## Films with (111) faces, with work function and mean nearest-neighbour distance

Each of the 18 films with (111) faces in this table has its work function and mean nearest-neighbour distance given, calculated with PBEsol in Quantum ESPRESSO 7.5.

```
crystal         crystal structure                     film  work function (eV)  mean nearest-neighbour distance (Å)
Ti4Ni3Cu2(111)                  –  10 Å, Cu at the surface               4.875                                2.373
CrAu3(111)             Cu3Au type                    7.0 Å               4.943                                2.830
Fe(111)                       bcc                    7.2 Å               4.081                                2.348
Rh(111)                         –  11 Å, Rh at the surface               5.318                                2.647
Ir(111)                       fcc                   11.1 Å               5.651                                2.677
Cu(111)                       fcc                    6.2 Å               4.900                                2.501
TaIn3(111)                      –   9 Å, Ta at the surface               4.301                                2.866
Mg3Sc(111)                      –   8 Å, Mg at the surface               3.720                                3.134
Pt(111)                       fcc                   15.9 Å               5.809                                2.762
Au(111)                       fcc                   11.8 Å               5.339                                2.872
Cu2Ru3(111)                     –  11 Å, Cu at the surface               4.845                                2.617
W(111)                        bcc                    3.6 Å               4.338                                2.489
Zr3Al(111)             Cu3Au type                    5.0 Å               4.041                                2.892
AgPt3(111)             Cu3Au type                    9.1 Å               5.433                                2.750
Ru(111)                       fcc                   10.9 Å               5.057                                2.598
RuGe2(111)               fluorite                   10.2 Å               4.550                                2.504
Ti3Au(111)             Cu3Au type                   11.6 Å               4.368                                2.811
Pd(111)                       fcc                   17.9 Å               5.370                                2.740
```

Knowing the mean nearest-neighbour distance of a crystal in this table tells us little about its work function. The work function ranges from 3.720 eV for Mg3Sc(111) up to 5.809 eV for Pt(111). Au(111) (mean nearest-neighbour distance 2.872 Å) and Zr3Al(111) (mean nearest-neighbour distance 2.892 Å) are nearly level in mean nearest-neighbour distance. In work function they differ clearly, 5.339 eV against 4.041 eV.